The table below has 12 crystals of three elements in it. The columns are longitudinal speed of sound, volume per atom and Young's modulus. None of it is measured. It all comes from SevenNet-l3i5 runs in SevenNet 0.13.0.

| crystal | structure | longitudinal speed of sound (km/s) | volume per atom (Å³) | Young's modulus (GPa) |
|---|---|---|---|---|
| In4CO4 | Cmc2_1 | 4.449 | 19.1 | 68.5 |
| Mn2InB2 | Cmmm | 5.608 | 10.7 | 159.9 |
| NbBiO5 | Cc | 4.707 | 13.5 | 119.0 |
| In2BiSe4 | P4/nnc | 2.282 | 32.4 | 24.3 |
| MgZnO2 | Cm | 6.535 | 12.3 | 111.9 |
| MnNi9Pt2 | P-3m1 | 5.038 | 11.8 | 189.8 |
| Zr3Hf2O10 | C2/m | 6.877 | 11.2 | 260.1 |
| TaNbC2 | Pmma | 6.819 | 11.3 | 382.9 |
| TaNbO4 | P2_1/c | 6.528 | 12.2 | 197.0 |
| NbCrC | P3m1 | 6.284 | 12.3 | 141.5 |
| AlFe3C | Pm-3m | 6.922 | 10.6 | 218.3 |
| VW4N5 | I4/m | 5.036 | 10.1 | 139.4 |

Now compare the longitudinal speed of sound with the Young's modulus. A higher longitudinal speed of sound mostly comes with a higher Young's modulus. The trend isn't perfect. Compare MgZnO2 with MnNi9Pt2. Longitudinal speed of sound: 6.535 km/s and 5.038 km/s. Young's modulus: 111.9 GPa and 189.8 GPa. So MgZnO2 has the higher longitudinal speed of sound, but its Young's modulus is lower. For the Young's modulus, the two ends are TaNbC2 at 382.9 GPa and In2BiSe4 at 24.3 GPa. Here's a pair worth a look. Longitudinal speed of sound: 6.819 km/s for TaNbC2, 6.922 km/s for AlFe3C. Close. Young's modulus: 382.9 GPa and 218.3 GPa. Not close.